What we had here were 11 bismuth-doped crystals, and for each of them we calculated the substitution energy, distance to the site's neighbours and change in volume per atom with PET-OMAD-S+D3(BJ), using UPET 0.3.1.

| crystal | crystal structure | defect | substitution energy (eV) | mean distance to neighbours (Å) | change in volume (%) |
|---|---|---|---|---|---|
| SiC | R3m | Bi-doped, cell of 40 atoms | 5.39 | 2.120 | 3.170 |
| Ba2TiSnO6 | Amm2 | Bi-doped, cell of 40 atoms | 7.27 | 2.171 | 3.610 |
| SnO2 | Cmmm | Bi-doped, +1% biaxial strain in the (110) plane, cell of 24 atoms | 2.71 | 2.183 | 1.500 |
| Mg3Zn2O5 | I4/mmm | Bi-doped, cell of 50 atoms | 6.63 | 2.293 | 3.884 |
| Si7Ge2C3 | Cm | Bi-doped, cell of 36 atoms | 1.89 | 2.578 | 1.784 |
| MgGeP2 | I-42d | Bi-doped, cell of 32 atoms | 1.56 | 2.602 | 2.431 |
| WMoS4 | P-6m2 | Bi-doped, cell of 24 atoms | 6.27 | 2.626 | 4.982 |
| WTeSe | P-6m2 | Bi-doped, cell of 24 atoms | 1.76 | 2.802 | 1.920 |
| MoTeSe | P-3m1 | Bi-doped, cell of 24 atoms | 1.58 | 2.807 | 1.683 |
| Sb4Te3Se3 | P-1 | Bi-doped, cell of 30 atoms | 1.17 | 3.043 | 0.788 |
| Sb2Te2Se | C2/m | Bi-doped, cell of 30 atoms | 0.78 | 3.077 | -0.319 |

On the whole, substitution energy and distance to the site's neighbours pulled in opposite directions here. Where the substitution energy was higher, the distance to the site's neighbours was mostly smaller. An exception we marked was Bi-doped Mg3Zn2O5. Its substitution energy of 6.63 eV was higher than the 5.39 eV of Bi-doped SiC, but its distance to the site's neighbours of 2.293 Å came out larger than the 2.120 Å of Bi-doped SiC. Bi-doped Sb2Te2Se stood out with the largest distance to the site's neighbours of the set, 3.077 Å, and Bi-doped SiC with the smallest distance to the site's neighbours, 2.120 Å.